Shear modulus, minimum optical phonon frequency and Poisson's ratio for crystals of space group P-6m2

Calculations with rev-vdW-DF2 in Quantum ESPRESSO 7.5 provided the shear modulus, minimum optical phonon frequency and Poisson's ratio for the 6 crystals of space group P-6m2 in the following table. No calculation is needed for the mean atomic mass, which is determined by the formula.

```
crystal,shear modulus (GPa),min. optical phonon at Γ (cm⁻¹),mean atomic mass (u),Poisson's ratio
WMoS4,41.78,28.7,68.01,0.22
GaBAsN,41.14,26.6,42.37,0.25
WMoTe2Se2,34.67,25.3,115.49,0.20
TaWTe4,26.51,20.6,145.86,0.21
WMo3Te6Se2,32.16,16.0,116.27,0.21
AlN,49.41,-256.8,20.49,0.30
```

No clear connection between Poisson's ratio and minimum optical phonon frequency appears in these data. Of all entries, WMoS4 has the highest minimum optical phonon frequency (28.7 cm⁻¹) and AlN the lowest (-256.8 cm⁻¹).

Imaginary phonon frequencies appear in the table as negative values, and their presence means that the structure is not stable in this form.